### Calculated maximum zone-centre phonon frequency without LO shift, mean nearest-neighbour distance and band gap of crystals of space group I4_1/amd

For 7 crystals of space group I4_1/amd, maximum zone-centre phonon frequency without LO shift, mean nearest-neighbour distance and band gap were calculated with GPAW 26.7.0 at the PBEsol level, and the results are collected below.

\begin{tabular}{lrrr}
\hline
crystal & max. phonon at Γ, no LO shift (cm⁻¹) & mean nearest-neighbour distance (Å) & band gap (eV) \\
\hline
InPO4 & 1036 & 1.6684 & 3.12 \\
TaBO4 & 985 & 1.5664 & 3.54 \\
NbBO4 & 976 & 1.5635 & 2.75 \\
HfO2 & 660 & 2.0606 & 4.31 \\
CuCl & 401 & 2.1246 & 1.38 \\
HgCl & 191 & 2.6577 & 0.00 \\
In & 121 & 3.0245 & 0.00 \\
\hline
\end{tabular}

For maximum zone-centre phonon frequency without LO shift, the range runs from 121 cm⁻¹ for In up to 1036 cm⁻¹ for InPO4. With some exceptions, the crystals whose maximum zone-centre phonon frequency without LO shift is higher show a smaller mean nearest-neighbour distance. The trend does not hold for InPO4 and NbBO4. Although InPO4 has the higher maximum zone-centre phonon frequency without LO shift (1036 cm⁻¹ against 976 cm⁻¹), its mean nearest-neighbour distance is larger: 1.6684 Å against 1.5635 Å. On average, the maximum zone-centre phonon frequency without LO shift comes to 914 cm⁻¹ for the 4 crystals that contain oxygen, against 238 cm⁻¹ for the rest.